# Elastic constant C33 and shear modulus of crystals of space group P3m1

This table gives calculated elastic constant C33 and shear modulus for 11 crystals of space group P3m1. All values come from PET-OMAD-S calculations that we run in UPET 0.3.1.

```
crystal     C33 (GPa)  shear modulus (GPa)
Cd3Hg3SeS5         91                14.33
In2AsP            112                26.98
AlInP2            146                34.40
GaCuS2            152                26.32
Al4AsP3           154                39.14
HfSiGeC           164                46.04
AlCuAg            208                51.33
V3Al2WC2          328               118.24
AlGa5N6           366               103.80
TiTaNbN3          393               129.92
NbWSi2C4          426                38.01
```

Of all the crystals here, TiTaNbN3 shows the highest shear modulus, at 129.92 GPa, while Cd3Hg3SeS5 shows the lowest shear modulus, at 14.33 GPa. As a rule, the table shows a higher elastic constant C33 for crystals whose shear modulus is higher. Compared with NbWSi2C4, AlCuAg goes against the trend. It has a higher shear modulus, 51.33 GPa instead of 38.01 GPa, and still its elastic constant C33 of 208 GPa is lower than the 426 GPa of NbWSi2C4.